The following table gives calculated values for 16 crystals that contain sulfur: the minimum direct gaps, obtained with AM05 in Elk. Before these calculations, the structures had been relaxed with PBEsol. The mean atomic mass in the table is fixed by the formula of each crystal, so no calculation is needed for it.

| crystal | minimum direct gap (eV) | mean atomic mass (u) |
|---|---|---|
| AgAuS (Cmcm) | 0.24 | 112 |
| Cd2TeS (P-4m2) | 0.52 | 96 |
| ZnHgSeS (P3m1) | 0.29 | 94 |
| MgPbS2 (Pmmn) | 1.49 | 74 |
| CdS (zinc blende) | 1.12 | 72 |
| CeSO (half-Heusler) | 1.26 | 63 |
| ZrSn3S8 (R-3m) | 0.69 | 59 |
| Y2S3 (P-3m1) | 1.95 | 55 |
| Sr3SO2 (P-3m1) | 2.67 | 54 |
| LiAgS (Cmcm) | 2.14 | 49 |
| ZnS (zinc blende) | 2.21 | 49 |
| ZnS (wurtzite) | 2.27 | 49 |
| Li2CuAgS2 (P-6m2) | 0.24 | 42 |
| CaS (rock salt) | 3.04 | 36 |
| MgS (wurtzite) | 3.48 | 28 |
| Li2S (antifluorite) | 4.36 | 15 |

There is a general trend in the table. When the minimum direct gap is larger, the mean atomic mass is in most cases lower. Compare MgPbS2 with Li2CuAgS2: the minimum direct gap is larger for MgPbS2 (1.49 eV) than for Li2CuAgS2 (0.24 eV), while the mean atomic mass of MgPbS2 (74 u) is higher than that of Li2CuAgS2 (42 u). This is an exception to the tendency.